Overview of volume per atom and density of states near the Fermi level in crystals that contain antimony

Here you will find 18 crystals that contain antimony together with their volume per atom and density of states near the Fermi level. Every value comes from an LDA calculation run in Quantum ESPRESSO.

```
crystal	volume per atom (Å³)	DOS within 0.2 eV of the Fermi level (states/eV per atom)
Al3SbN4 (P-43m)	12.00	0.336
PbSbNO2 (P4/mmm)	13.03	0.103
Au2BiSb (P4/mmm)	22.42	0.486
MgAuSb (half-Heusler)	21.78	0.178
Li2CuSb (P6_3/mmc)	16.76	0.084
AlGa3SbN3 (P3m1)	14.44	0.167
B2SbN (P3m1)	11.51	0.244
ScAlSb2 (P4/mmm)	23.51	0.395
MgPtSb (half-Heusler)	20.06	0.406
NaZnSb (P4/nmm)	22.56	0.105
Ga2BSb3 (P3m1)	24.15	0.041
AlSb (NiAs type)	22.56	0.390
AlSbN2 (R-3m)	11.38	0.168
Ni6SbSe2 (I4mm)	13.24	0.775
AgAuSb2 (Cmmm)	21.40	0.386
Ni6SbTe2 (I4mm)	14.51	0.678
FeSb (NiAs type)	16.27	0.872
GaIn2Sb3 (P3m1)	31.57	0.041
```

In this table, volume per atom and density of states near the Fermi level do not appear to be related in any clear way. Similar volume per atom does not guarantee similar density of states near the Fermi level: Au2BiSb has 22.42 Å³ and 0.486 states/eV per atom, while NaZnSb has 22.56 Å³ and 0.105 states/eV per atom.